# Films that contain scandium: calculated ionisation energy, band gap and electron affinity

The ionisation energy, band gap and electron affinity shown below for 14 films that contain scandium were calculated with LDA, with every run done in CP2K. The structures were not relaxed with the method used for these calculations. They come from an earlier relaxation with PBEsol.

```
crystal            crystal structure    film  ionisation energy (eV)  band gap (eV)  electron affinity (eV)
ScIn2Cu3O6(010)                 C2/m   4.9 Å                    4.97           0.68                    4.29
ScAlIn2As4(11-20)               P3m1   8.4 Å                    5.27           1.20                    4.08
ScInN2(001)                 I4_1/amd   9.1 Å                    4.19           0.17                    4.01
Sc2GaN3(001)                  I4/mmm  19.7 Å                    3.88           0.17                    3.71
NaScSi2O6(001)                  C2/c   5.1 Å                    6.18           2.58                    3.60
ScN(110)                   rock salt   9.5 Å                    3.69           0.30                    3.39
Sc2InN3(110)                  I4/mmm   4.5 Å                    4.38           1.00                    3.38
YScInN3(110)                    I4mm   4.7 Å                    3.94           0.60                    3.33
ScGaN2(11-20)                   R-3m   6.2 Å                    4.41           1.09                    3.32
ScAlGaN3(110)                   I4mm   6.5 Å                    4.50           1.49                    3.01
ScAlN2(11-20)                   R-3m   6.1 Å                    4.12           1.16                    2.96
ScAlCu2O4(010)                  C2/m   6.1 Å                    4.90           1.97                    2.93
Y2ScAlO6(11-20)                  R-3   8.2 Å                    6.42           3.58                    2.84
LaYSc2O6(010)                     Cm   6.9 Å                    4.77           2.72                    2.05
```

In this set, a larger band gap generally comes with a higher ionisation energy, although the relation is not strict. The trend has exceptions. ScAlGaN3(110) has a larger band gap than ScIn2Cu3O6(010) (1.49 eV against 0.68 eV), yet its ionisation energy, 4.50 eV, is lower than that of ScIn2Cu3O6(010), 4.97 eV. Likewise, LaYSc2O6(010) has a larger band gap than ScAlIn2As4(11-20) (2.72 eV and 1.20 eV), and yet the ionisation energy is lower for LaYSc2O6(010), with 4.77 eV as opposed to 5.27 eV for ScAlIn2As4(11-20).